**Calculated maximum shift of a host atom, maximum atomic spin moment and gap between filled and empty levels of point defects in crystals that contain oxygen**

The maximum shift of a host atom, maximum atomic spin moment and gap between filled and empty levels given here for 9 point defects in crystals that contain oxygen are results of PBEsol calculations run in VASP.

| crystal | crystal structure | defect | max. shift of a host atom (Å) | max. spin moment of an atom (μB) | gap between filled and empty levels (eV) |
|---|---|---|---|---|---|
| Sr2TiMnO6 | Fm-3m | Ti vacancy, cell of 39 atoms | 0.14 | 2.41 | 0.0 |
| Si3GeO8 | C2 | Si vacancy (site 2 of 2), cell of 23 atoms | 0.91 | 0.80 | 1.1 |
| Al4Bi2O9 | Pbam | Al vacancy (4-fold site), cell of 29 atoms | 1.01 | 0.55 | 0.1 |
| ZrO2 | Ccce | Zr vacancy, +2% biaxial strain in the (110) plane, cell of 23 atoms | 0.28 | 0.51 | 0.1 |
| CaIn2O4 | spinel | Ca vacancy, cell of 27 atoms | 0.12 | 0.38 | 0.0 |
| Mg4ZnCdO6 | P2/m | Mg vacancy (site 2 of 2), cell of 23 atoms | 0.24 | 0.30 | 0.0 |
| KNbO3 | Amm2 | Nb vacancy, −1% biaxial strain in the (100) plane, cell of 29 atoms | 1.55 | 0.30 | 0.9 |
| BaSb2O6 | P-31m | Sb interstitial, cell of 28 atoms | 0.93 | 0.22 | 0.0 |
| NaRhO2 | R-3m | Na vacancy, −3% biaxial strain in the (0001) plane, cell of 27 atoms | 0.09 | 0.10 | 0.0 |

Most crystals with a larger gap between filled and empty levels also show a larger maximum shift of a host atom. An exception appears when the Si vacancy in Si3GeO8 is compared with the Al vacancy in Al4Bi2O9. With a gap between filled and empty levels of 1.1 eV against 0.1 eV, the Si vacancy in Si3GeO8 has the larger gap between filled and empty levels, while its maximum shift of a host atom (0.91 Å) is smaller than that of the Al vacancy in Al4Bi2O9 (1.01 Å). The tendency likewise fails for the Zr vacancy in ZrO2 and the Sb interstitial in BaSb2O6. With 0.1 eV, the Zr vacancy in ZrO2 exceeds the Sb interstitial in BaSb2O6 (0.0 eV) in gap between filled and empty levels, yet the maximum shift of a host atom of the Zr vacancy in ZrO2 (0.28 Å) is smaller than that of the Sb interstitial in BaSb2O6 (0.93 Å). Of all entries, the Nb vacancy in KNbO3 has the largest maximum shift of a host atom (1.55 Å) and the Na vacancy in NaRhO2 the smallest maximum shift of a host atom (0.09 Å).